**Crystals that contain arsenic: calculated mean nearest-neighbour distance and density**

Calculated values of mean nearest-neighbour distance and density are reported here for 9 crystals that contain arsenic. They were obtained with UPET 0.3.1 at the PET-MAD-S 1.6 level. Unlike the other columns, the mean atomic mass is obtained from the formula alone and not from the calculations.

| crystal | mean atomic mass (u) | mean nearest-neighbour distance (Å) | density (g/cm³) |
|---|---|---|---|
| Al3GaIn2As6 (C2) | 69 | 2.4927 | 4.66 |
| In4SbAs2P (Pm) | 95 | 2.6284 | 5.42 |
| Ga4In4Sb7As (Pm) | 104 | 2.6840 | 5.55 |
| Al3Ga2InAs6 (Cm) | 65 | 2.4652 | 4.58 |
| In3TlAs3P (Amm2) | 101 | 2.6188 | 5.91 |
| MgIn2SnAs4 (I-42m) | 84 | 2.6255 | 4.96 |
| CaHgAs (P6_3/mmc) | 105 | 2.9285 | 7.20 |
| In5Sb4As (Imm2) | 114 | 2.7578 | 5.62 |
| K3As (Fm-3m) | 48 | 3.4887 | 2.44 |

As a rule, though not in every case, the mean atomic mass is higher for crystals whose density is higher. A comparison of In3TlAs3P and Ga4In4Sb7As runs against this tendency. In3TlAs3P has the higher density of the two (5.91 g/cm³ against 5.55 g/cm³), while its mean atomic mass (101 u) is lower than that of Ga4In4Sb7As (104 u). Because density equals the mean atomic mass divided by the volume per atom, the larger volume per atom of Ga4In4Sb7As (31.16 Å³, compared with 28.27 Å³ for In3TlAs3P) makes it the less dense of the two, even though its atoms are heavier. Across the table, the density is highest for CaHgAs (7.20 g/cm³) and lowest for K3As (2.44 g/cm³).